The work function, density of states near the Fermi level and surface energy in this table rest on calculations with r2SCAN in GPAW and cover 15 films that contain tellurium.

\begin{tabular}{lrrrrr}
\hline
crystal & crystal structure & film & work function (eV) & DOS within 0.2 eV of the Fermi level (states/eV per atom) & surface energy (J/m²) \\
\hline
GaInTe2(11-20) & R-3m & 6.4 Å & 4.47 & 0.24 & 0.316 \\
PdTeSe(11-20) & P3m1 & 9.8 Å & 4.68 & 0.25 & 0.589 \\
Cd2TeSe(100) & P4/nmm & 6.2 Å & 4.92 & 0.30 & 0.555 \\
ReMoTe2S2(110) & Imm2 & 15.0 Å & 4.68 & 0.31 & 0.454 \\
GaIn2Te3(100) & C2/m & 19.2 Å & 4.46 & 0.38 & 0.239 \\
In2TeSe(11-20) & R-3m & 6.4 Å & 4.62 & 0.39 & 0.326 \\
Al2GaInTe3Se(010) & Immm & 8.8 Å & 4.38 & 0.39 & 0.287 \\
Ta4InTe4Se4(001) & F-43m & 16.5 Å & 4.86 & 0.42 & 0.183 \\
PdTe(11-20) & NiAs type & 12.5 Å & 4.78 & 0.46 & 0.492 \\
GaSnTe2(110) & P4/mmm & 6.1 Å & 4.46 & 0.47 & 0.146 \\
RhTe2(001) & Pa-3 & 9.6 Å & 4.54 & 0.48 & 0.440 \\
ReTe2(001) & Pa-3 & 13.1 Å & 4.75 & 0.51 & 0.622 \\
PtTe(10-10) & NiAs type & 14.6 Å & 4.81 & 0.52 & 0.404 \\
Zr5Te4(110) & I4/m & 22.8 Å & 3.57 & 0.56 & 0.495 \\
NiTeSe(11-20) & P3m1 & 5.6 Å & 4.83 & 0.72 & 0.653 \\
\hline
\end{tabular}

In these crystals, the density of states near the Fermi level does not follow the surface energy in any clear way. The table places NiTeSe(11-20) at the top in density of states near the Fermi level with 0.72 states/eV per atom and GaInTe2(11-20) at the bottom with 0.24 states/eV per atom.